## A table of zinc-doped crystals that contain phosphorus and their substitution energy and change in volume per atom

We calculated the substitution energy and change in volume per atom for 12 zinc-doped crystals that contain phosphorus with PET-OMat-S in UPET, and the results are listed below.

```
crystal,crystal structure,defect,substitution energy (eV),change in volume (%)
InBP2,P-4m2,"Zn-doped, cell of 32 atoms",-0.8,-2.07
GaIn3P4,Cm,"Zn-doped, cell of 32 atoms",0.2,-1.59
GaIn2P3,P3m1,"Zn-doped, cell of 24 atoms",0.3,-2.14
In3AsP2,P3m1,"Zn-doped, cell of 24 atoms",0.3,-2.11
GaP,wurtzite,"Zn-doped, +0.75% biaxial strain in the (0001) plane, cell of 36 atoms",0.5,0.00
Ga3As2P,P3m1,"Zn-doped, cell of 24 atoms",0.5,-0.37
Al3In3SbAs3P2,P31m,"Zn-doped, cell of 36 atoms",0.6,-0.11
Al2SbP,P-4m2,"Zn-doped, cell of 32 atoms",0.6,-0.18
Al2Ga5As6P,R3m,"Zn-doped, cell of 42 atoms",0.8,-0.13
Al2AsP,Cm,"Zn-doped, −3.6% biaxial strain in the (11-20) plane, cell of 36 atoms",0.9,-0.04
AlIn2AsP2,P3m1,"Zn-doped, +1.5% biaxial strain in the (0001) plane, cell of 24 atoms",1.0,-0.04
AlGa2P3,P3m1,"Zn-doped, cell of 48 atoms",1.1,0.01
```

The highest substitution energy belongs to Zn-doped AlGa2P3 (1.1 eV), and the lowest to Zn-doped InBP2 (-0.8 eV). Crystals with a larger change in volume per atom mostly have a higher substitution energy as well. Zn-doped GaP and Zn-doped Al2Ga5As6P go against this. With 0.00 %, Zn-doped GaP has the larger change in volume per atom (for Zn-doped Al2Ga5As6P it is -0.13 %), but the substitution energy of Zn-doped GaP, 0.5 eV, is lower than that of Zn-doped Al2Ga5As6P, 0.8 eV. We can split the table into two groups: 6 crystals that contain aluminium, with a mean substitution energy of 0.8 eV, and the rest, with a mean of 0.2 eV. For Zn-doped InBP2, the change in volume per atom is -2.07 % and the substitution energy is -0.8 eV. For Zn-doped In3AsP2, the change in volume per atom is close at -2.11 %, but the substitution energy is clearly different at 0.3 eV. A quick note on the defects: they are neutral, and the energies refer to atoms exchanged with the pure elements.